# Computed volume per atom and formation energy for crystals of space group P6_3/mmc

We calculated the volume per atom and formation energy of 11 crystals of space group P6_3/mmc. The calculations used optB88-vdW and were run in SIESTA 5.4.2.

```
crystal  volume per atom (Å³)  formation energy (eV/atom)
InCu2                  15.626                        0.13
InAu2                  19.938                       -0.08
VRh3                   13.818                       -0.40
VIr3                   14.140                       -0.51
Hf2GaC                 16.425                       -0.84
Zr2GaC                 17.188                       -0.85
RbNiCl3                24.155                       -1.57
RbZnCl3                25.540                       -1.87
RbScO2                 16.665                       -2.81
SrO                    20.506                       -3.13
YAlO3                  12.050                       -3.62
```

InCu2 has the highest formation energy in the table, 0.13 eV/atom. YAlO3 has the lowest, -3.62 eV/atom. Across these crystals, the volume per atom says little about the formation energy. The mean formation energy is -3.19 eV/atom for the 3 crystals that contain oxygen, and -0.75 eV/atom for the others. Hf2GaC and RbScO2 have nearly the same volume per atom, 16.425 Å³ and 16.665 Å³. Their formation energies differ clearly, with -0.84 eV/atom against -2.81 eV/atom.